We compute the mean nearest-neighbour distance and minimum direct gap of 13 crystals of space group P-4m2 with r2SCAN, using VASP, and collect the results in the table below.

```json
[
  {"crystal": "HfTi3O8", "mean nearest-neighbour distance (Å)": 1.9350, "minimum direct gap (eV)": 2.742},
  {"crystal": "MgZnTe2", "mean nearest-neighbour distance (Å)": 2.6983, "minimum direct gap (eV)": 2.103},
  {"crystal": "AlInSbAs", "mean nearest-neighbour distance (Å)": 2.6089, "minimum direct gap (eV)": 0.452},
  {"crystal": "NaIn3Sb2Te2", "mean nearest-neighbour distance (Å)": 2.8598, "minimum direct gap (eV)": 0.471},
  {"crystal": "HfPbO4", "mean nearest-neighbour distance (Å)": 2.0827, "minimum direct gap (eV)": 1.194},
  {"crystal": "GaAl3N4", "mean nearest-neighbour distance (Å)": 1.8980, "minimum direct gap (eV)": 3.937},
  {"crystal": "Be2TeSe", "mean nearest-neighbour distance (Å)": 2.3169, "minimum direct gap (eV)": 2.285},
  {"crystal": "Si3SnO8", "mean nearest-neighbour distance (Å)": 1.6294, "minimum direct gap (eV)": 4.337},
  {"crystal": "Al4Sb3P", "mean nearest-neighbour distance (Å)": 2.5782, "minimum direct gap (eV)": 1.126},
  {"crystal": "Hf3SnO8", "mean nearest-neighbour distance (Å)": 2.0392, "minimum direct gap (eV)": 3.302},
  {"crystal": "Cs2K3LiTeO2", "mean nearest-neighbour distance (Å)": 2.5832, "minimum direct gap (eV)": 0.896},
  {"crystal": "YGaN2", "mean nearest-neighbour distance (Å)": 2.0734, "minimum direct gap (eV)": 2.124},
  {"crystal": "Cd2TeS", "mean nearest-neighbour distance (Å)": 2.6466, "minimum direct gap (eV)": 0.920}
]
```

A larger minimum direct gap mostly goes with a smaller mean nearest-neighbour distance in this set. The trend does not hold for MgZnTe2 and Cs2K3LiTeO2. Although the minimum direct gap of MgZnTe2 is larger (2.103 eV against 0.896 eV), its mean nearest-neighbour distance is larger (2.6983 Å against 2.5832 Å). Of all entries, NaIn3Sb2Te2 shows the largest mean nearest-neighbour distance, at 2.8598 Å, while Si3SnO8 shows the smallest mean nearest-neighbour distance, at 1.6294 Å.

These calculations do not show whether all of these crystals can be made, and some of them exist only on paper.